For 7 crystals of space group P2_1/m that contain nitrogen, band gap and effective electron mass were calculated with PBE using CP2K 2026.2. The results are listed below. The mean atomic mass needs no calculation. It is fixed by the formula.

```
crystal   mean atomic mass (u)  band gap (eV)  electron mass (mₑ)
GeSn2N4                   52.3          0.307                 0.1
KH2N                      13.8          2.072                 0.5
Hf2GeN4                   69.4          1.456                 0.4
HfSiGeN4                  47.9          2.155                 0.5
YGa2N3                    45.1          1.052                 0.2
SiGeSnN4                  39.4          1.615                 0.3
Ge2SnN4                   45.7          0.952                 0.2
```

At the top of the band gap range is HfSiGeN4 with 2.155 eV. At the bottom is GeSn2N4 with 0.307 eV. Crystals with a larger band gap mostly have a larger effective electron mass as well.

SiGeSnN4 and Hf2GeN4 do not fit this pattern. Band gap is larger for SiGeSnN4 (1.615 eV against 1.456 eV), while its effective electron mass is smaller (0.3 mₑ against 0.4 mₑ). Of the crystals, 3 contain tin. Their band gap averages 0.958 eV, against 1.684 eV for the remainder.